Oxygen interstitials in crystals that contain nitrogen and their maximum shift of a host atom, defect formation energy and maximum gap near the Fermi level

So what we're looking at is maximum shift of a host atom, defect formation energy and maximum gap near the Fermi level for 15 oxygen interstitials in crystals that contain nitrogen, all calculated with PBEsol in the unnamed plane-wave code.

```
crystal     crystal structure                            defect  max. shift of a host atom (Å)  defect formation energy (eV)  max. gap near the Fermi level (eV)
ScAlIn3N5                 R3m  O interstitial, cell of 31 atoms                          0.600                          −0.9                                0.58
AlN                  wurtzite  O interstitial, cell of 49 atoms                          0.542                           1.2                                3.91
NaLiAsPN4                 I-4  O interstitial, cell of 33 atoms                          0.513                           0.7                                2.63
Y2CN2O2              P6_3/mmc  O interstitial, cell of 43 atoms                          0.963                           0.6                                2.95
B6PN5                    P31m  O interstitial, cell of 37 atoms                          0.597                           3.3                                2.31
SrN6                     Fddd  O interstitial, cell of 57 atoms                          0.752                           0.7                                2.25
AlIn3N4                 P-43m  O interstitial, cell of 33 atoms                          0.764                           0.5                                0.23
Y2ScGaN4                  R3m  O interstitial, cell of 33 atoms                          0.487                          −0.2                                0.56
Si3N4                   I-43d  O interstitial, cell of 57 atoms                          0.528                           1.7                                3.61
SiGe3N4O2                  P1  O interstitial, cell of 31 atoms                          0.524                           0.8                                3.05
Al3Ga2InN6                 Cm  O interstitial, cell of 37 atoms                          0.665                           1.1                                1.97
ScInN2                 P4/mmm  O interstitial, cell of 33 atoms                          0.519                           0.5                                0.65
ScAlN2                   P3m1  O interstitial, cell of 37 atoms                          0.634                          −0.6                                2.93
Si2N2O                 Cmc2_1  O interstitial, cell of 31 atoms                          0.661                           1.3                                4.44
ScGa5N6                    R3  O interstitial, cell of 25 atoms                          0.597                           0.6                                1.87
```

A crystal with a higher defect formation energy here usually also has a larger maximum gap near the Fermi level, though it isn't a strict rule. Against the trend, the O interstitial in Al3Ga2InN6 has a higher defect formation energy than the O interstitial in Y2CN2O2, 1.1 eV against 0.6 eV, and a maximum gap near the Fermi level that is smaller, 1.97 eV against 2.95 eV.

Among these crystals, the O interstitial in Si2N2O has the largest maximum gap near the Fermi level, 4.44 eV, while the O interstitial in AlIn3N4 has the smallest, 0.23 eV. The 4 crystals that contain indium have a mean maximum gap near the Fermi level of 0.86 eV, and the rest have one of 2.77 eV.